The table lists the maximum gap near the Fermi level and distance to the site's neighbours of 10 point defects in crystals that contain tungsten, calculated with GFN1-xTB in tblite.

| crystal | crystal structure | defect | max. gap near the Fermi level (eV) | mean distance to neighbours (Å) |
|---|---|---|---|---|
| WMo3Se4S4 | Cm | 16.7% V | 0.4 | 2.4185 |
| W3MoS8 | Pmm2 | Nb-doped, cell of 24 atoms | 1.2 | 2.4280 |
| WSeS | P-6m2 | P-doped, cell of 36 atoms | 0.3 | 2.4607 |
| WMoS4 | P-6m2 | 25% Sc, −0.5% biaxial strain in the (0001) plane | 0.2 | 2.3997 |
| WMo3S8 | Pmm2 | Ta-doped, cell of 24 atoms | 1.3 | 2.4383 |
| W2SeS3 | P3m1 | V-doped, +1% biaxial strain in the (0001) plane, cell of 24 atoms | 0.6 | 2.3832 |
| WSe2 | P6_3/mmc | 12.5% Ta, +0.8% biaxial strain in the (0001) plane | 1.2 | 2.5423 |
| WS2 | – | In-doped, sheet, cell of 36 atoms | 1.0 | 2.5927 |
| WMoSe3S | P3m1 | 25% Bi | 0.5 | 2.9943 |
| WMoSe2S2 | P3m1 | As-doped, cell of 48 atoms | 1.0 | 2.6009 |

No crystal in the table exceeds the maximum gap near the Fermi level of Ta-doped WMo3S8 (1.3 eV), and none falls below that of WMoS4 with 25% Sc (0.2 eV). No clear relation between maximum gap near the Fermi level and distance to the site's neighbours emerges from the table.